Using r2SCAN as implemented in VASP 6.6.1, the outward shift of the neighbours and defect formation energy of 9 magnesium vacancies were calculated. The results are shown below.

```
crystal	crystal structure	defect	mean outward shift of neighbours (Å)	defect formation energy (eV)
Mg2SeS	Cm	Mg vacancy (site 6 of 6), cell of 35 atoms	-0.3	5.7
Ca2Mg4Bi3As	P3m1	Mg vacancy (site 1 of 4), cell of 29 atoms	-0.1	2.2
MgZn2Se3	P3m1	Mg vacancy, cell of 23 atoms	-0.1	5.2
MgCdHgSe3	P3m1	Mg vacancy, cell of 23 atoms	-0.1	5.1
MgTe	wurtzite	Mg vacancy, cell of 35 atoms	0.0	2.4
MgCuSi	P-62m	Mg vacancy, cell of 26 atoms	0.0	1.5
LiMg14Zr	Amm2	Mg vacancy (site 1 of 7), cell of 31 atoms	0.0	0.9
Mg3CdCu8	P-4m2	Mg vacancy (next to 12 Cu and 4 Mg), cell of 23 atoms	0.0	1.7
MgS	rock salt	Mg vacancy, cell of 53 atoms	0.1	6.0
```

In this table, the outward shift of the neighbours and the defect formation energy show no clear relation to each other.

Each defect is taken as neutral, and its energy is computed for atoms exchanged with the pure elements.